# Grüneisen parameter, Young's modulus, Poisson's ratio and heat capacity at 300 K of crystals that contain copper

Below are Grüneisen parameter, Young's modulus, Poisson's ratio and heat capacity at 300 K for 13 crystals that contain copper. They come from calculations with PET-OMAD-S, carried out in UPET.

| crystal | Grüneisen parameter at 300 K | Young's modulus (GPa) | Poisson's ratio | isobaric heat capacity at 300 K (J/(K·mol of atoms)) |
|---|---|---|---|---|
| Y3Cu2Au (P-3m1) | 1.6 | 86.4 | 0.317 | 25 |
| CuBS2 (I-42d) | 1.1 | 161.8 | 0.279 | 20 |
| CuAu (P4/mmm) | 2.8 | 112.2 | 0.379 | 25 |
| HfAlCu2 (Heusler) | 1.8 | 115.3 | 0.356 | 24 |
| ZnCu2GeTe4 (I-42m) | 1.0 | 58.1 | 0.321 | 24 |
| Cu4I3Br (P-43m) | 1.4 | 41.7 | 0.359 | 25 |
| AlCu3 (Cu3Au type) | 2.8 | 136.7 | 0.333 | 25 |
| CuPd3 (Cu3Au type) | 2.3 | 133.0 | 0.377 | 24 |
| Ca2CuO3 (Immm) | 1.7 | 169.1 | 0.263 | 21 |
| Al2NiCu (R3m) | 2.2 | 103.1 | 0.356 | 24 |
| AlNiCu (P3m1) | 2.0 | 159.4 | 0.314 | 23 |
| Al2CuPt (P2/m) | 1.6 | 154.1 | 0.316 | 23 |
| NbCu3S4 (P-43m) | 0.8 | 64.1 | 0.253 | 23 |

The Poisson's ratio is highest for CuAu, with 0.379, and lowest for NbCu3S4, with 0.253. Broadly, a higher heat capacity at 300 K comes with a higher Poisson's ratio in this table, although the pattern is not strict. The tendency does not hold for Y3Cu2Au and CuPd3. Although Y3Cu2Au has the higher heat capacity at 300 K, 25 J/(K·mol of atoms) compared with 24 J/(K·mol of atoms), its Poisson's ratio of 0.317 is lower than the 0.377 of CuPd3. NbCu3S4 likewise does not follow the pattern when set beside CuBS2. With 23 J/(K·mol of atoms) against 20 J/(K·mol of atoms), its heat capacity at 300 K is higher, while its Poisson's ratio is lower: 0.253 for NbCu3S4 and 0.279 for CuBS2.